We calculate the mean nearest-neighbour distance, band gap and electron affinity of 10 films with (100) faces. We use PBEsol and run the calculations in the unnamed plane-wave code. The table below shows the results.

```
crystal         crystal structure                    film  mean nearest-neighbour distance (Å)  band gap (eV)  electron affinity (eV)
Cu2SiS3(100)               Cmc2_1                   5.4 Å                               2.1544          1.323                     3.8
KLaTiO4(100)               P4/nmm                   3.8 Å                               2.0558          3.678                     1.7
ZrO2(100)                P4_2/nmc                   3.6 Å                               1.9809          3.530                     2.6
HfSnO4(100)                  Cmmm                   6.8 Å                               1.9994          1.818                     5.9
MgSb2O6(100)             P4_2/mnm                   4.7 Å                               1.9364          1.831                     6.2
ZrGeO4(100)                  C2/m                  16.9 Å                               1.8540          3.400                     3.4
HfO2(100)                  Pca2_1                   7.8 Å                               1.9918          4.042                     3.2
Zr2SO3(100)                     –  10 Å, S at the surface                               2.1084          1.307                     5.3
LaTaSi2O8(100)              I-4m2                   6.9 Å                               1.7304          3.235                     4.0
TiO2(100)                  P2_1/c                   9.4 Å                               1.8674          2.336                     5.3
```

Zr2SO3(100) shows the smallest band gap, 1.307 eV. HfO2(100) shows the largest, 4.042 eV. Crystals with a larger band gap mostly have a smaller electron affinity. Zr2SO3(100) has a band gap of 1.307 eV and an electron affinity of 5.3 eV. MgSb2O6(100) has a larger band gap, 1.831 eV. Its electron affinity, 6.2 eV, is nonetheless larger. This pair goes against the trend. We see the same break with TiO2(100) and Cu2SiS3(100). For TiO2(100), the band gap is 2.336 eV and the electron affinity is 5.3 eV. For Cu2SiS3(100), the band gap is 1.323 eV and the electron affinity is 3.8 eV. So TiO2(100) has the larger band gap, yet its electron affinity is larger.